## Results for films with (001) faces: band gap and electron affinity

The table lists the band gap and electron affinity of 15 films with (001) faces, calculated with HSE06 in VASP. The crystal structures had been relaxed beforehand with PBEsol.

```
crystal       crystal structure                     film  band gap (eV)  electron affinity (eV)
ZrTiO4(001)                P2/c                   12.7 Å          3.811                     3.3
PbTe(001)                     –  10 Å, Pb at the surface          1.224                     3.5
CsRbCl2(001)                  –  14 Å, Rb at the surface          5.876                     1.1
Si(001)                 diamond         13.6 Å, H-capped          1.665                     3.7
LiGaO2(001)            I4_1/amd                    4.3 Å          2.576                     4.3
KCl(001)                      –   12 Å, K at the surface          6.237                     1.0
RbBr(001)                     –  10 Å, Rb at the surface          5.424                     1.3
KF(001)               rock salt                   10.6 Å          6.723                     0.8
KSbO2(001)                 C2/c                    4.6 Å          3.334                     1.9
PtSnS(001)                P2_13                    6.1 Å          1.424                     4.4
SnS2(001)                 Fd-3m                   10.3 Å          1.760                     4.8
TiGe2O6(001)               C2/c                   10.5 Å          4.386                     4.1
CdS(001)              rock salt                   10.8 Å          1.324                     4.4
AlN(001)              rock salt                    6.1 Å          4.242                     1.4
NiWO4(001)                 P2/c                    7.4 Å          3.207                     4.7
```

The largest band gap in the table belongs to KF(001), the smallest band gap to PbTe(001). Crystals with a larger band gap tend to have a smaller electron affinity, though not without exception.

Compare NiWO4(001) and PbTe(001): the first has the larger band gap, 3.207 eV against 1.224 eV, but its electron affinity is larger, 4.7 eV against 3.5 eV. The 3 crystals that contain sulfur have a mean band gap of 1.503 eV, the others one of 4.059 eV.